The table brings together 9 crystals that contain silicon and their mean nearest-neighbour distance, Poisson's ratio, density of states near the Fermi level and Young's modulus, every figure the result of a calculation with PBEsol, run in the unnamed plane-wave code.

| crystal | mean nearest-neighbour distance (Å) | Poisson's ratio | DOS within 0.2 eV of the Fermi level (states/eV per atom) | Young's modulus (GPa) |
|---|---|---|---|---|
| Si3Ge4Pb (R3m) | 2.4327 | 0.286 | 0.158 | 81.83 |
| ZrSi2 (Cmcm) | 2.5662 | 0.197 | 0.230 | 245.86 |
| BaPdSiGe2 (I4mm) | 2.6676 | 0.275 | 0.379 | 113.74 |
| Hf2AlSi2 (Immm) | 2.5457 | 0.253 | 0.402 | 217.61 |
| CoRuSi2 (P4/mmm) | 2.4332 | 0.343 | 0.457 | 239.60 |
| ZrTaCo4Si4 (Cmmm) | 2.3284 | 0.267 | 0.463 | 302.41 |
| Mo2SiC (Pmm2) | 2.2687 | 0.331 | 0.482 | 254.39 |
| HfTi2NiSi4 (Pm) | 2.4153 | 0.311 | 0.574 | 151.46 |
| V6SiSn (Pm-3) | 2.3420 | 0.346 | 1.416 | 175.15 |

BaPdSiGe2 has the largest mean nearest-neighbour distance in the table, 2.6676 Å, and Mo2SiC the smallest mean nearest-neighbour distance, 2.2687 Å. The mean nearest-neighbour distance and the density of states near the Fermi level pull in opposite directions for most of these crystals, a larger mean nearest-neighbour distance generally coming with a lower density of states near the Fermi level. The comparison of BaPdSiGe2 with Si3Ge4Pb goes against the trend. With 2.6676 Å to 2.4327 Å, BaPdSiGe2 has the larger mean nearest-neighbour distance, but with 0.379 states/eV per atom to 0.158 states/eV per atom, its density of states near the Fermi level is the higher of the two.